The table lists the distance to the site's neighbours and change in volume per atom of 18 point defects in crystals that contain sulfur, calculated with PBEsol in GPAW.

| crystal | crystal structure | defect | mean distance to neighbours (Å) | change in volume (%) |
|---|---|---|---|---|
| Rb2S | antifluorite | 25% I | 3.689 | 11.701 |
| CaTi2S4 | P2/m | 25% Pb | 2.737 | 7.356 |
| MnCr2S4 | spinel | Bi-doped, cell of 28 atoms | 2.595 | 4.684 |
| ZnCdSeS | R3m | 14.3% Br | 2.762 | 3.050 |
| Zn2SeS | P3m1 | 16.7% Al | 2.371 | 1.937 |
| BaPS3 | P2_1/c | 25% Ge | 2.254 | 1.377 |
| Cd2SeS | P4/mmm | 25% As | 2.785 | 1.245 |
| SrAgSF | P4/nmm | Bi-doped, cell of 32 atoms | 2.686 | 0.306 |
| ReTeS | F-43m | 25% As | 2.482 | 0.253 |
| NbCu3S4 | P-43m | 25% P | 2.327 | -0.007 |
| In2CS | P3m1 | 5.56% Ti, +1% biaxial strain in the (0001) plane | 2.084 | -0.423 |
| TaCu3S4 | P-43m | Ni-doped, cell of 32 atoms | 2.274 | -0.594 |
| BaAg2S2 | P-3m1 | 16.7% K | 3.127 | -0.780 |
| Cd3SeS2 | P3m1 | 16.7% Ga | 2.485 | -1.048 |
| MgCdTeS | R3m | Cu-doped, cell of 28 atoms | 2.410 | -2.900 |
| Ge4Te3S | Pm | 16.7% As | 2.822 | -4.129 |
| MgPb7S8 | P2/m | 14.3% Ga | 2.687 | -4.567 |
| Sn4Se3S5 | R3m | 25% Ga | 2.518 | -4.998 |

Within this table, the distance to the site's neighbours does not follow the change in volume per atom in any clear way. Of all entries, Rb2S with 25% I has the largest change in volume per atom (11.701 %) and Sn4Se3S5 with 25% Ga the smallest (-4.998 %).